# Calculated substitution energy, density of states near the Fermi level and change in volume per atom for zinc-doped crystals

What follows is a table of substitution energy, density of states near the Fermi level and change in volume per atom for 8 zinc-doped crystals, computed with r2SCAN+rVV10 in the unnamed code.

```
crystal,crystal structure,defect,substitution energy (eV),DOS within 0.4 eV of the Fermi level (states/eV per atom),change in volume (%)
CuRh2Si,Heusler,"Zn-doped, cell of 32 atoms",-0.747,0.3,0.29
Ti,hcp,"Zn-doped, cell of 36 atoms",-0.333,1.1,-0.70
V3Cu2,I4/mmm,"Zn-doped, cell of 25 atoms",-0.130,0.7,0.64
ThAl2,cubic Laves,"Zn-doped, cell of 24 atoms",0.298,0.8,-0.35
CoPtO2,R-3m,"Zn-doped, cell of 28 atoms",0.358,0.3,1.32
AlGa8Ni6,R-3,"Zn-doped, cell of 30 atoms",0.389,0.3,-0.09
Al3Cu2,P-3m1,"Zn-doped, cell of 30 atoms",1.139,0.2,1.03
MgB2,P6/mmm,"Zn-doped, cell of 72 atoms",1.343,0.2,-0.28
```

By and large, the density of states near the Fermi level is lower for crystals whose substitution energy is higher. Compare Zn-doped ThAl2 with Zn-doped CuRh2Si: Zn-doped ThAl2 has the higher substitution energy, 0.298 eV against -0.747 eV, while its density of states near the Fermi level of 0.8 states/eV per atom is higher than the 0.3 states/eV per atom of Zn-doped CuRh2Si.

For these defects, the charge is neutral and the reference for exchanged atoms is the pure elements.